8 crystals of space group I-42m are listed below with their effective electron mass, lattice parameter a and effective hole mass. All values were calculated with LDA in SIESTA.

| crystal | electron mass (mₑ) | a (Å) | hole mass (mₑ) |
|---|---|---|---|
| Cd4TeSeS2 | 0.074 | 6.006 | 0.19 |
| AlCd2AgSe4 | 0.088 | 5.969 | 0.28 |
| Cu3PS4 | 0.521 | 5.109 | 0.40 |
| Zn2AlAgS4 | 0.180 | 5.446 | 0.51 |
| MgCu2SiS4 | 0.242 | 5.359 | 0.59 |
| SrZrAl2O6 | 1.201 | 5.138 | 0.97 |
| CaZn3O4 | 0.272 | 4.703 | 1.08 |
| TiAg4Se4 | 1.206 | 6.072 | 1.60 |

Cd4TeSeS2 sits at the bottom in effective electron mass with 0.074 mₑ. TiAg4Se4 sits at the top with 1.206 mₑ. In most cases, the effective hole mass is larger where the effective electron mass is larger. Cu3PS4 runs against this: its effective electron mass is larger than that of MgCu2SiS4 (0.521 mₑ against 0.242 mₑ), yet its effective hole mass is smaller (0.40 mₑ against 0.59 mₑ). For SrZrAl2O6 and TiAg4Se4 the effective electron mass agrees closely (1.201 mₑ, 1.206 mₑ), while the effective hole mass differs clearly (0.97 mₑ, 1.60 mₑ).